Listed below are 10 films that contain beryllium together with their ionisation energy, band gap and electron affinity, as calculated with PBE in GPAW. The crystal structures had been relaxed beforehand with PBEsol.

\begin{tabular}{lrrrrr}
\hline
crystal & crystal structure & film & ionisation energy (eV) & band gap (eV) & electron affinity (eV) \\
\hline
BeSnP2(110) & I-42d & 5.7 Å & 5.18 & 0.215 & 4.96 \\
Mg4Be2Ge3(111) & – & 11 Å, Be at the surface & 4.75 & 0.218 & 4.53 \\
BeGeAs2(11-20) & P3m1 & 9.5 Å & 4.95 & 0.486 & 4.47 \\
BeTe(110) & zinc blende & 6.0 Å & 5.40 & 1.108 & 4.29 \\
ZnBeS2(11-20) & R3m & 9.0 Å & 6.17 & 2.693 & 3.48 \\
Mg2BeSi3N6(110) & – & 10 Å, Be at the surface & 6.27 & 2.804 & 3.46 \\
BeCdSeS(11-20) & R3m & 3.9 Å & 6.25 & 2.823 & 3.43 \\
MgBeO2(11-20) & P3m1 & 7.5 Å & 5.30 & 3.433 & 1.87 \\
LiBeBO3(010) & P-1 & 4.0 Å & 5.44 & 4.388 & 1.06 \\
BeO(110) & P4\_2/mnm & 8.2 Å & 6.87 & 5.864 & 1.01 \\
\hline
\end{tabular}

If one orders the table by electron affinity, the band gap runs through the same sequence backwards. A useful split is between the 3 crystals that contain oxygen and the others. The mean band gap is 4.562 eV for the former and 1.478 eV for the latter. In this set, no crystal exceeds BeO(110) in band gap (5.864 eV), and none falls below BeSnP2(110) (0.215 eV).